### Crystals of space group P3m1 that contain sulfur: calculated lattice parameter a, band gap and density

Calculations with revPBE in SIESTA 5.4.2 supply the lattice parameter a, band gap and density of 9 crystals of space group P3m1 that contain sulfur, and the table collects the results.

```
crystal,a (Å),band gap (eV),density (g/cm³)
NaLiS2,4.358,1.2,1.9
Na2Li2SeS3,4.406,0.9,2.2
ZnS,3.915,2.2,3.8
Zn6TeS5,4.000,0.3,4.1
Zn2Cd4TeS5,4.192,0.4,4.6
Cu6TeS5,3.713,0.0,4.7
Cd3SiS,3.702,0.0,5.8
Hg6TeS5,4.354,0.0,7.0
Hg3TeSeS,4.496,0.0,7.2
```

No clear trend emerges when the lattice parameter a is set against the band gap for the crystals listed here. Of all the crystals in the table, Hg3TeSeS has the largest lattice parameter a, at 4.496 Å, whereas Cd3SiS has the smallest lattice parameter a, at 3.702 Å.